# Calculated density, formation energy and volume per atom for crystals that contain silicon

For 14 crystals that contain silicon, we calculated the density, formation energy and volume per atom with rev-vdW-DF2, using VASP. The results are collected in the table that follows. One column is different in kind: the mean atomic mass is simply worked out from the formula of each crystal.

| crystal | density (g/cm³) | formation energy (eV/atom) | mean atomic mass (u) | volume per atom (Å³) |
|---|---|---|---|---|
| Nb3Pt3Si2GeSn (Pm) | 10.57 | −0.40 | 111 | 17.46 |
| SiGePbC (P3m1) | 6.50 | 0.75 | 80 | 20.43 |
| SiPbC2 (P-6m2) | 5.90 | 1.56 | 65 | 18.26 |
| Ti2TaVSi8 (C222) | 5.51 | −0.50 | 46 | 13.87 |
| TiSi2SnC2 (P3m1) | 4.76 | 0.09 | 41 | 14.35 |
| SiGe7 (Amm2) | 4.75 | 0.02 | 67 | 23.42 |
| Zr2Si3GeC4 (P3m1) | 4.67 | −0.10 | 39 | 13.76 |
| Si6Ge3Sn2C5 (P3m1) | 4.60 | 0.27 | 43 | 15.42 |
| ZrSi7Ge4C4 (P3m1) | 4.28 | 0.12 | 39 | 15.20 |
| Si5O6 (P2_1/c) | 3.46 | −1.99 | 21 | 10.31 |
| Si6GeC5 (P3m1) | 3.34 | −0.07 | 25 | 12.48 |
| SiP2C (Pmn2_1) | 2.88 | 0.37 | 26 | 14.72 |
| NiSiF6 (P4/mmm) | 2.84 | −2.39 | 25 | 14.69 |
| MgAlSi (P4/nmm) | 2.43 | −0.03 | 26 | 18.05 |

- The density ranges from 2.43 g/cm³ for MgAlSi up to 10.57 g/cm³ for Nb3Pt3Si2GeSn.
- There is a general tendency in the table for a higher mean atomic mass to go along with a higher density.
- One exception is MgAlSi. Its mean atomic mass of 26 u is higher than the 21 u of Si5O6, but its density, at 2.43 g/cm³, is lower than that of Si5O6, at 3.46 g/cm³.
- At first it may seem odd that MgAlSi is less dense than Si5O6 while having the heavier atoms. The reason is that each atom takes up more room, 18.05 Å³ compared with 10.31 Å³, and that more than offsets the extra mass.
- If we separate the 3 crystals that contain tin from the rest, the mean density comes to 6.64 g/cm³ for that group and 4.23 g/cm³ for the others.